Calculations with the unnamed plane-wave code at the r2SCAN+D3(BJ)-ATM level yielded the mean nearest-neighbour distance, lattice parameter c and minimum direct gap reported below for 6 crystals of space group P-1 that contain chlorine.

```
crystal       mean nearest-neighbour distance (Å)  c (Å)  minimum direct gap (eV)
HC4NCl                                       1.32  10.51                      1.7
SbI3Cl8                                      2.43   7.74                      1.5
H5C9SClO                                     1.27  11.23                      1.4
H5SeC9ClO                                    1.27  11.32                      1.3
TeH5C9ClO                                    1.29  11.40                      1.1
As2H2C9S2Cl2                                 1.46   9.91                      1.0
```

A smaller lattice parameter c is mostly found in crystals whose mean nearest-neighbour distance is larger. Not all pairs follow the trend. For TeH5C9ClO, the mean nearest-neighbour distance is larger than for H5C9SClO (1.29 Å against 1.27 Å), while the lattice parameter c of TeH5C9ClO (11.40 Å) is larger than that of H5C9SClO (11.23 Å). For the 3 crystals that contain oxygen, the mean lattice parameter c amounts to 11.32 Å, whereas the other crystals have a mean of 9.39 Å.